**Results: work function and density of states near the Fermi level of films with (11-20) faces**

The table below lists the work function and density of states near the Fermi level of 10 films with (11-20) faces, as calculated with LDA in CP2K 2026.2. The crystal structures used here had previously been relaxed with PBE.

\begin{tabular}{lrrrr}
\hline
crystal & crystal structure & film & work function (eV) & DOS within 0.2 eV of the Fermi level (states/eV per atom) \\
\hline
Sc2Al(11-20) & P6\_3/mmc & 4.9 Å & 3.5 & 1.9 \\
CrSb(11-20) & NiAs type & 8.0 Å & 4.8 & 0.6 \\
NiSnAs2(11-20) & R3m & 8.0 Å & 4.5 & 0.6 \\
Ti2PN(11-20) & R-3m & 4.8 Å & 4.5 & 0.5 \\
In3NiAg(11-20) & P3m1 & 7.0 Å & 4.5 & 0.5 \\
MoN(11-20) & P6\_3/mmc & 4.3 Å & 4.6 & 0.5 \\
CaSi2(11-20) & CdI2 type & 3.9 Å & 4.4 & 0.4 \\
VSiC2(11-20) & P3m1 & 4.7 Å & 4.9 & 0.4 \\
GaInP2(11-20) & R-3m & 3.8 Å & 5.1 & 0.2 \\
B4AsPN2(11-20) & P3m1 & 4.4 Å & 5.4 & 0.1 \\
\hline
\end{tabular}

The work functions range from 3.5 eV for Sc2Al(11-20) to 5.4 eV for B4AsPN2(11-20). The work functions roughly run against the densities of states near the Fermi level, with the smaller work functions found mostly among the crystals of higher density of states near the Fermi level.

A counterexample is CrSb(11-20), whose density of states near the Fermi level (0.6 states/eV per atom) is higher than that of CaSi2(11-20) (0.4 states/eV per atom) but whose work function (4.8 eV) is larger than the value for CaSi2(11-20) (4.4 eV). For the subset of 3 crystals that contain phosphorus, the average work function amounts to 5.0 eV, whereas the other crystals average 4.5 eV.